## Calculated formation energy and mean nearest-neighbour distance of crystals of space group Fd-3m

Here we compare 10 crystals of space group Fd-3m in terms of their formation energy and mean nearest-neighbour distance. The values were computed with MACE-MPA-0, using MACE 0.3.16.

```
crystal   formation energy (eV/atom)  mean nearest-neighbour distance (Å)
Cd2As2O7                       -1.29                                 1.96
LiAl                           -0.18                                 2.75
Cd2Sb2O7                       -1.51                                 2.07
GeO2                           -1.69                                 1.73
Cd2Bi2O7                       -1.04                                 2.18
Ga3Te4                         -0.23                                 2.74
RuW                             0.15                                 2.76
Sn2Bi2O7                       -1.66                                 2.15
RbOs2O6                        -1.37                                 2.07
CsOs2O6                        -1.38                                 2.07
```

The mean nearest-neighbour distance is largest for RuW (2.76 Å) and smallest for GeO2 (1.73 Å). Crystals with a higher formation energy mostly show a larger mean nearest-neighbour distance too, even if a few do not follow this pattern. The tendency breaks down for Cd2As2O7 and Sn2Bi2O7: Cd2As2O7 has the higher formation energy of the two (-1.29 eV/atom against -1.66 eV/atom), yet its mean nearest-neighbour distance (1.96 Å) is smaller than that of Sn2Bi2O7 (2.15 Å). Compare GeO2 and Sn2Bi2O7: the formation energy is -1.69 eV/atom and -1.66 eV/atom, nearly identical, whereas the mean nearest-neighbour distance is 1.73 Å and 2.15 Å. In the series Cd2As2O7 1.96 Å, Cd2Sb2O7 2.07 Å, Cd2Bi2O7 2.18 Å, only one element changes, moving down a group of the periodic table, and the mean nearest-neighbour distance rises at every step.